## Table of mean nearest-neighbour distance and Fermi velocity: crystals that contain yttrium

Below are the mean nearest-neighbour distance and Fermi velocity for 8 crystals that contain yttrium. All values are my own calculations, done with PBEsol in VASP 6.6.1.

| crystal | structure | mean nearest-neighbour distance (Å) | mean Fermi velocity (×10⁵ m/s) |
|---|---|---|---|
| YCdPb | half-Heusler | 3.0058 | 5.243 |
| YMgScOs | F-43m | 2.9455 | 3.996 |
| LuYAgOs | F-43m | 2.9560 | 6.096 |
| ErYCdAg | F-43m | 3.1493 | 1.701 |
| YPb2 | P6/mmm | 3.2169 | 6.089 |
| LuYCuOs | F-43m | 2.8986 | 5.754 |
| LuYAuOs | F-43m | 2.9529 | 6.823 |
| YCdPt | I4mm | 2.9063 | 5.691 |

There is no clear tendency linking Fermi velocity and mean nearest-neighbour distance among these entries. Down one group, with everything else fixed, the Fermi velocity goes up step by step: LuYCuOs 5.754 ×10⁵ m/s, LuYAgOs 6.096 ×10⁵ m/s, LuYAuOs 6.823 ×10⁵ m/s.